Films with (100) faces: density of states near the Fermi level and work function

The following table gathers 14 films with (100) faces, together with their density of states near the Fermi level and work function as calculated at the rSCAN level in GPAW 26.7.0. The crystal structures used here had been relaxed beforehand with PBEsol.

```
crystal         crystal structure                     film  DOS within 0.2 eV of the Fermi level (states/eV per atom)  work function (eV)
PtGe2(100)                   Pnnm                    8.6 Å                                                       0.59                 5.0
Ga5Bi2Sb3(100)                  –  14 Å, Bi at the surface                                                       0.41                 4.3
NbAl2Ru(100)                I-4m2                    5.9 Å                                                       0.55                 4.6
In4Au(100)                   C2/m                    9.1 Å                                                       0.29                 4.2
CoP(100)                        –    8 Å, P at the surface                                                       0.56                 5.3
GaSb(100)                       –  14 Å, Sb at the surface                                                       0.40                 4.4
LaCu2Si2(100)              I4/mmm                    6.2 Å                                                       0.56                 4.0
CeIr2P2(100)               P4/nmm                    8.2 Å                                                       0.86                 4.1
HfTiSi2(100)               Pmn2_1                    3.7 Å                                                       0.59                 4.3
In5Bi3Sb2(100)                  –  12 Å, Sb at the surface                                                       0.39                 4.4
TiGeSb(100)                     –   7 Å, Sb at the surface                                                       0.68                 4.3
BaLi2Ga2(100)              I4/mmm                    9.9 Å                                                       0.41                 2.8
AgAuPdSn(100)              Pmn2_1                    9.4 Å                                                       0.39                 4.8
WP(100)                         –    8 Å, P at the surface                                                       0.50                 5.1
```

- Knowing the density of states near the Fermi level of a crystal here tells you little about its work function, since the two show no clear connection.
- As for the density of states near the Fermi level, the two ends of the range are marked by CeIr2P2(100) with 0.86 states/eV per atom and by In4Au(100) with 0.29 states/eV per atom.
- The 3 crystals that contain phosphorus have a mean density of states near the Fermi level of 0.64 states/eV per atom, while the others average 0.48 states/eV per atom.